## Crystals that contain gallium: maximum zone-centre phonon frequency without LO shift, density and minimum optical phonon frequency

For each of 7 crystals that contain gallium, the file records the maximum zone-centre phonon frequency without LO shift, density and minimum optical phonon frequency as calculated with BEEF-vdW using VASP.

<table>
<tr><th>crystal</th><th>max. phonon at Γ, no LO shift (cm⁻¹)</th><th>density (g/cm³)</th><th>min. optical phonon at Γ (cm⁻¹)</th></tr>
<tr><td>LaGa2 (I4_1/amd)</td><td>224.92</td><td>6.341</td><td>-54.3</td></tr>
<tr><td>GaCuS2 (I-42d)</td><td>337.41</td><td>4.194</td><td>68.4</td></tr>
<tr><td>LuGaO3 (cubic perovskite)</td><td>726.57</td><td>8.634</td><td>-167.0</td></tr>
<tr><td>AlGaIn2S4 (I-42m)</td><td>435.96</td><td>3.829</td><td>-49.2</td></tr>
<tr><td>LiGaS2 (I-42d)</td><td>404.41</td><td>2.864</td><td>67.4</td></tr>
<tr><td>AgGaS2 (I-42d)</td><td>335.65</td><td>4.435</td><td>36.6</td></tr>
<tr><td>GaInAs2 (P3m1)</td><td>231.96</td><td>5.104</td><td>42.4</td></tr>
</table>

Across the set, density ranges from 2.864 g/cm³ for LiGaS2 to 8.634 g/cm³ for LuGaO3. On the whole, density and minimum optical phonon frequency move in opposite directions: where the density is higher, the minimum optical phonon frequency tends to be lower. One counter-example is GaInAs2, whose density of 5.104 g/cm³ is higher than the 3.829 g/cm³ of AlGaIn2S4. Even so, its minimum optical phonon frequency is higher, at 42.4 cm⁻¹ compared with -49.2 cm⁻¹. Please read any negative phonon frequency in the table as an imaginary one. It shows that the structure is not stable in this form.